**Density of states near the Fermi level, work function and mean nearest-neighbour distance of films that contain thallium**

The workflow computed density of states near the Fermi level, work function and mean nearest-neighbour distance for 14 films that contain thallium. It used PBEsol as the method and the unnamed code as the program. The results are collected in the following table.

| crystal | crystal structure | film | DOS within 0.2 eV of the Fermi level (states/eV per atom) | work function (eV) | mean nearest-neighbour distance (Å) |
|---|---|---|---|---|---|
| TlCu2Te2(100) | I4/mmm | 7.8 Å | 0.5 | 4.928 | 2.669 |
| TlNi2S2(101) | I4/mmm | 7.1 Å | 1.0 | 4.838 | 2.290 |
| TlNi2SO(101) | – | 7 Å, O at the surface | 1.0 | 4.655 | 2.122 |
| TlNi2SeS(101) | – | 7 Å, Se at the surface | 1.0 | 4.420 | 2.341 |
| TlNi2TeS(101) | – | 7 Å, Te at the surface | 1.0 | 4.363 | 2.369 |
| Ti4GaTl(10-10) | – | 8 Å, Tl at the surface | 1.3 | 4.141 | 2.568 |
| In5TlTe3(110) | – | 12 Å, Tl at the surface | 0.4 | 4.139 | 2.954 |
| Hf2TlCd(110) | – | 9 Å, Tl at the surface | 0.9 | 4.046 | 3.015 |
| In7Tl2Ru3(100) | – | 10 Å, Tl at the surface | 0.7 | 4.003 | 2.657 |
| In3Tl2Sn5Bi5(100) | – | 9 Å, Tl at the surface | 0.5 | 3.963 | 3.237 |
| Hf2In4Tl(100) | – | 10 Å, Tl at the surface | 0.7 | 3.840 | 2.955 |
| Tl2Au(101) | I4/mcm | 11.1 Å | 0.4 | 3.813 | 2.897 |
| Sc9In7Tl2Te18(10-10) | – | 11 Å, Tl at the surface | 0.4 | 3.664 | 2.873 |
| ThTl3(111) | Cu3Au type | 5.5 Å | 1.0 | 3.645 | 3.097 |

The work function is largest for TlCu2Te2(100) (4.928 eV) and smallest for ThTl3(111) (3.645 eV). Crystals with a larger work function mostly have a smaller mean nearest-neighbour distance. Hf2TlCd(110) and Sc9In7Tl2Te18(10-10) are an example of an exception. Although the work function of Hf2TlCd(110) is larger, at 4.046 eV against 3.664 eV, its mean nearest-neighbour distance is larger, at 3.015 Å against 2.873 Å. Another exception is TlCu2Te2(100) compared with TlNi2SeS(101). TlCu2Te2(100) has the larger work function, at 4.928 eV against 4.420 eV. Its mean nearest-neighbour distance is nonetheless larger, at 2.669 Å against 2.341 Å. Averaged over the 4 crystals that contain sulfur, the work function is 4.569 eV. Averaged over the others, it is 4.018 eV.